## Degree of spin polarisation near the Fermi level and maximum atomic spin moment computed for crystals that contain selenium

We calculate the degree of spin polarisation near the Fermi level and maximum atomic spin moment of 9 crystals that contain selenium with vdW-DF-C09 in SIESTA, and the following table reports the results. We take the crystal structures from relaxations carried out beforehand with PBE+D3(BJ).

| crystal | structure | degree of spin polarisation (%) | max. spin moment of an atom (μB) |
|---|---|---|---|
| TaReSe2S2 | P3m1 | 4.4 | 0.13 |
| TaReSeS3 | P3m1 | 4.5 | 0.09 |
| ReWSeS3 | P3m1 | 7.0 | 0.28 |
| MnAlGaSe4 | R3m | 19.4 | 4.30 |
| V2SeS3 | P3m1 | 25.6 | 0.78 |
| VAlTe2Se2 | Pm | 35.5 | 1.22 |
| V2Se3S | P3m1 | 35.7 | 0.79 |
| VSn2Se6 | P-3m1 | 70.5 | 1.45 |
| ZrVSe2S2 | Pm | 72.5 | 1.14 |

The degree of spin polarisation near the Fermi level spans a range from 4.4 % for TaReSe2S2 to 72.5 % for ZrVSe2S2. The maximum atomic spin moment and the degree of spin polarisation near the Fermi level largely move together: where the maximum atomic spin moment is larger, the degree of spin polarisation near the Fermi level is usually higher too. One exception concerns MnAlGaSe4 and V2Se3S: MnAlGaSe4 has the larger maximum atomic spin moment, 4.30 μB compared with 0.79 μB, but its degree of spin polarisation near the Fermi level, 19.4 %, is lower than the 35.7 % of V2Se3S. The mean degree of spin polarisation near the Fermi level is 48.0 % among the 5 crystals that contain vanadium and 8.8 % among the others.